For 9 crystals of space group R3m, the table gives formation energy, density and mean nearest-neighbour distance. The values come from vdW-DF-cx calculations that I run in SIESTA. No calculation goes into the mean atomic mass. The formula fixes it.

```
crystal      formation energy (eV/atom)  density (g/cm³)  mean nearest-neighbour distance (Å)  mean atomic mass (u)
AgInTe2                           -0.08            5.889                                 2.76                 119.5
LaSbO3                            -2.37            4.956                                 2.10                  61.7
AlIn4Sb4As                        -0.09            5.263                                 2.74                 104.8
Mg2Zn5O7                          -2.02            4.804                                 1.98                  34.8
Si3SnPbC3                          0.01            6.055                                 2.07                  55.8
GeSb2Te2Se2                       -0.19            5.970                                 2.89                 104.2
Mg2PI                             -0.75            2.808                                 2.58                  51.6
SnPbSeS                           -0.66            6.744                                 2.96                 109.2
WS2                               -1.03            7.766                                 2.42                  82.7
```

On the whole, the mean atomic mass rises with the mean nearest-neighbour distance: where the mean nearest-neighbour distance is larger, the mean atomic mass tends to be higher too. Against this tendency, Mg2PI has a larger mean nearest-neighbour distance than LaSbO3 (2.58 Å against 2.10 Å) and yet a lower mean atomic mass (51.6 u against 61.7 u). The mean nearest-neighbour distance ranges from 1.98 Å for Mg2Zn5O7 up to 2.96 Å for SnPbSeS.